## Density of states near the Fermi level and Fermi velocity across crystals that contain platinum

I ran LDA calculations in FLEUR for 13 crystals that contain platinum. The table gives their density of states near the Fermi level and Fermi velocity. The crystal structures had been relaxed beforehand with PBEsol, a different method from the one used here. The mean atomic mass was not calculated. It is read off from the formula of each crystal.

| crystal | DOS within 0.2 eV of the Fermi level (states/eV per atom) | mean Fermi velocity (×10⁵ m/s) | mean atomic mass (u) |
|---|---|---|---|
| AlCuAgPt (F-43m) | 0.31 | 10.8 | 98.37 |
| LiZnPtSn (F-43m) | 0.25 | 10.2 | 96.53 |
| AlPt (WC type) | 0.26 | 9.4 | 111.03 |
| AlCuPt (half-Heusler) | 0.41 | 8.9 | 95.20 |
| MgPtSb (half-Heusler) | 0.41 | 7.9 | 113.72 |
| PtSi (I-4m2) | 0.46 | 7.5 | 111.58 |
| Cu3Pt (Imm2) | 0.40 | 6.2 | 96.43 |
| Cu3Pt (Cu3Au type) | 0.46 | 5.2 | 96.43 |
| Pt2Rh (CdI2 type) | 1.80 | 3.7 | 164.36 |
| TiAlCuPt (P4mm) | 0.73 | 3.5 | 83.37 |
| FeCoPdPt (Pmmm) | 0.81 | 3.3 | 104.07 |
| CoNiPt (Imm2) | 1.00 | 3.1 | 104.24 |
| TaPt3 (Cu3Au type) | 1.27 | 2.6 | 191.55 |

Fermi velocity and density of states near the Fermi level mostly move in opposite directions. Where the Fermi velocity is higher, the density of states near the Fermi level is usually lower. Pt2Rh and FeCoPdPt go against this. Pt2Rh has the higher Fermi velocity, 3.7 ×10⁵ m/s against 3.3 ×10⁵ m/s. Yet its density of states near the Fermi level is higher, 1.80 states/eV per atom against 0.81 states/eV per atom. AlCuAgPt has the highest Fermi velocity in the table, at 10.8 ×10⁵ m/s. TaPt3 has the lowest, at 2.6 ×10⁵ m/s. For the 4 crystals that contain aluminium, I get a mean Fermi velocity of 8.2 ×10⁵ m/s. The remaining ones give 5.5 ×10⁵ m/s.